## Volume per atom and bulk modulus across crystals that contain beryllium

We ran PET-OMAD-S calculations in UPET 0.3.1 on 8 crystals that contain beryllium, and the table shows the resulting volume per atom and bulk modulus.

| crystal | volume per atom (Å³) | bulk modulus (GPa) |
|---|---|---|
| BeF2 (P3_121) | 11.35 | 19.12 |
| ZnBeHgTe3 (P3m1) | 28.04 | 47.31 |
| BeTe (rock salt) | 18.62 | 61.44 |
| Be2Pb2AsP3 (R3m) | 21.19 | 64.39 |
| MgBe3Se4 (P-43m) | 19.06 | 66.84 |
| BeHgS2 (P6_3mc) | 19.10 | 68.39 |
| MgBeS4 (P2_1/c) | 15.98 | 76.63 |
| Be4CdS5 (R3m) | 16.00 | 81.33 |

- Of all the crystals in the table, Be4CdS5 has the highest bulk modulus at 81.33 GPa, while BeF2 has the lowest at 19.12 GPa.
- We could not find any clear connection between the bulk modulus and the volume per atom in these crystals.
- Splitting the table helps here: the 3 crystals that contain sulfur reach a mean bulk modulus of 75.45 GPa, and the remaining ones 51.82 GPa.